# Table of effective hole mass, volume per atom and effective electron mass for crystals that contain aluminium

The table holds calculated effective hole mass, volume per atom and effective electron mass. It covers 10 crystals that contain aluminium. The calculations used PW91 in VASP.

\begin{tabular}{lrrr}
\hline
crystal & hole mass (mₑ) & volume per atom (Å³) & electron mass (mₑ) \\
\hline
AlGa2P2N (Imm2) & 0.2 & 17.117 & 0.11 \\
Al2AsP (R3m) & 0.3 & 22.133 & 0.33 \\
ScAlN2 (P4/mmm) & 0.3 & 10.189 & 0.24 \\
InAlN2 (P-4m2) & 0.3 & 13.105 & 0.15 \\
AlIn2N3 (Cmc2\_1) & 0.3 & 13.957 & 0.12 \\
GaAlN2 (P-4m2) & 0.5 & 11.188 & 0.24 \\
ScAlO3 (cubic perovskite) & 0.6 & 9.661 & 0.63 \\
Sc2AlGaO6 (P-6m2) & 1.2 & 10.977 & 0.55 \\
AlBiO3 (R3m) & 1.4 & 11.468 & 0.32 \\
ScAlN2 (P-4m2) & 1.9 & 12.569 & 0.64 \\
\hline
\end{tabular}

The effective hole mass ranges from 0.2 mₑ for AlGa2P2N to 1.9 mₑ for ScAlN2 (P-4m2). As a rule, the effective electron mass is larger where the effective hole mass is larger. The rule is not strict. An exception: GaAlN2 has a larger effective hole mass than Al2AsP (0.5 mₑ against 0.3 mₑ). Its effective electron mass is smaller all the same (0.24 mₑ against 0.33 mₑ). Crystals that contain oxygen: 3 entries, mean effective hole mass 1.1 mₑ. All others: mean effective hole mass 0.5 mₑ.